A table of point defects in crystals that contain tellurium: maximum shift of a host atom and gap between filled and empty levels

For each of 6 point defects in crystals that contain tellurium, the table gives the maximum shift of a host atom and gap between filled and empty levels, computed with r2SCAN+D3(BJ) using the GPAW code.

```
crystal      crystal structure                                            defect  max. shift of a host atom (Å)  gap between filled and empty levels (eV)
Al2Te3                      R3        Te vacancy (site 3 of 4), cell of 29 atoms                           0.33                                       0.2
Ga2TeSe                 P6_3mc                      Te vacancy, cell of 31 atoms                           0.25                                       0.2
Bi3SbTe4Se2                R3m        Se vacancy (site 1 of 2), cell of 29 atoms                           0.21                                       0.3
GaGeTe                    R-3m                 Cu interstitial, cell of 25 atoms                           0.14                                       0.0
Ga3InTe2S2                P3m1  S-on-Te antisite (site 1 of 2), cell of 32 atoms                           0.10                                       0.4
Mo2TeS3                   P3m1         S vacancy (site 1 of 3), cell of 23 atoms                           0.04                                       0.0
```

The maximum shift of a host atom spans the range from 0.04 Å for the S vacancy in Mo2TeS3 to 0.33 Å for the Te vacancy in Al2Te3. In this table, the gap between filled and empty levels does not rise or fall in any consistent way with the maximum shift of a host atom.